# Crystals that contain zinc and their calculated band gap and density

For 11 crystals that contain zinc, the band gap and density were computed at the PBEsol level with SIESTA. The results are collected in the table.

```
crystal,structure,band gap (eV),density (g/cm³)
Zn2NCl,Pna2_1,2.2,4.57
ZnCu2,I4/mmm,0.0,8.94
Mg3ZnTe4,Pm-3m,0.0,5.34
Mg2ZnO3,I4/mmm,2.4,4.68
MgZnCdPbTe4,Cm,1.3,5.70
ZnSn4S5,I4/mmm,0.0,5.02
Mg2ZnO3,P-6m2,1.9,3.97
ZnSn2Te3,P-3m1,0.0,6.63
ZnCd2S3,P3m1,1.3,4.60
MgZn3O4,Pm,1.4,4.98
ZnGa3N4,P-43m,0.0,5.93
```

Crystals with a higher density tend to have a smaller band gap. Against this trend, the band gap of Mg2ZnO3 (I4/mmm) (2.4 eV) is larger than that of Mg2ZnO3 (P-6m2) (1.9 eV), even though the density of Mg2ZnO3 (I4/mmm) (4.68 g/cm³) is higher than that of Mg2ZnO3 (P-6m2) (3.97 g/cm³).

The density of Mg2ZnO3 (I4/mmm) (4.68 g/cm³) is nearly the same as that of ZnCd2S3 (4.60 g/cm³), but the band gap differs clearly: 2.4 eV against 1.3 eV. Among the crystals listed, ZnCu2 has the highest density, at 8.94 g/cm³, and Mg2ZnO3 (P-6m2) the lowest, at 3.97 g/cm³.